VASP was used with PBEsol to calculate mean nearest-neighbour distance, formation energy and density. The calculations cover 10 crystals of space group Pmm2. The table below gives the results.

| crystal | mean nearest-neighbour distance (Å) | formation energy (eV/atom) | density (g/cm³) |
|---|---|---|---|
| K2La2BiSb | 3.32 | −0.45 | 5.346 |
| MgZr2Hf | 3.06 | 0.09 | 7.315 |
| BaCaAsI | 2.95 | −1.17 | 3.408 |
| TaNbCo5Ru | 2.54 | −0.22 | 11.559 |
| Co2Ni3Pd2Pt | 2.53 | 0.02 | 11.962 |
| CoCu2Ag | 2.53 | 0.27 | 9.701 |
| Cu3TeSe | 2.48 | −0.07 | 7.561 |
| KGaSO | 2.17 | −1.25 | 3.221 |
| YScAl2N4 | 2.10 | −1.50 | 4.747 |
| HfTiW2O10 | 1.88 | −2.60 | 7.232 |

The highest density in the table is that of Co2Ni3Pd2Pt, 11.962 g/cm³. The lowest is that of KGaSO, 3.221 g/cm³. As a rule, the density is higher in crystals whose formation energy is higher. Compare MgZr2Hf with TaNbCo5Ru. The formation energy is 0.09 eV/atom for MgZr2Hf and −0.22 eV/atom for TaNbCo5Ru, so it is higher for MgZr2Hf. The density is 7.315 g/cm³ for MgZr2Hf and 11.559 g/cm³ for TaNbCo5Ru, which is lower for MgZr2Hf. The mean density is 11.074 g/cm³ for the 3 crystals that contain cobalt and 5.547 g/cm³ for all others.

Not all of these crystals are known to be makeable. Some exist only on paper, and calculations of this kind do not settle the question.